Listed here are mean nearest-neighbour distance and surface energy for 10 films that contain silicon. The values were obtained from calculations with Tersoff in LAMMPS.

```
crystal       crystal structure    film  mean nearest-neighbour distance (Å)  surface energy (J/m²)
SiC7(11-20)                P3m1   6.6 Å                               1.5758                  0.704
Si4C(11-20)                 R3m   7.0 Å                               2.0907                  0.740
Si7C(11-20)                 R3m   9.1 Å                               2.1605                  0.800
SiC2(11-20)               P-3m1   5.8 Å                               1.5781                  0.925
Si2C(010)                  C2/m   8.1 Å                               1.7453                  1.553
Si5C3(11-20)               P3m1   6.3 Å                               1.8484                  1.745
Si3C(110)                  Imm2   9.7 Å                               1.8776                  2.155
Si2C3(001)                 C2/m  12.7 Å                               1.6720                  2.317
SiC(11-20)                 P3m1   6.2 Å                               1.7151                  2.339
SiO2(100)              P4_12_12   5.1 Å                               1.6522                  2.390
```

Across the table, the mean nearest-neighbour distance shows no clear dependence on the surface energy. Of the listed crystals, Si7C(11-20) has the largest mean nearest-neighbour distance, at 2.1605 Å, and SiC7(11-20) the smallest, at 1.5758 Å.